## Calculated minimum optical phonon frequencies of crystals of space group P4/mmm

Calculations with PBE in SIESTA give the minimum optical phonon frequencies listed below for 12 crystals of space group P4/mmm. The column of mean atomic mass requires no calculation, as it is determined by the formula.

```
crystal   min. optical phonon at Γ (cm⁻¹)  mean atomic mass (u)
MnNi                                238.7                  56.8
VIr                                 169.3                 121.6
NbCo2Cu                             155.9                  68.6
TiAlRu2                             150.8                  69.2
Al2Mo                               146.9                  50.0
TiTaAl6                             135.9                  48.8
CaCdO2                              132.3                  46.1
TaNb                                116.3                 136.9
CaLa                                104.3                  89.5
Mg4GeSn                              85.9                  48.1
HfTa                                 78.2                 179.7
KScRu2O6                           -219.7                  38.2
```

The highest minimum optical phonon frequency in the table belongs to MnNi, at 238.7 cm⁻¹, and the lowest to KScRu2O6, at -219.7 cm⁻¹. There is no clear tendency linking the mean atomic mass to the minimum optical phonon frequency here. Where the table gives a negative phonon frequency, the frequency is in fact imaginary. This means the structure cannot be regarded as stable in this form.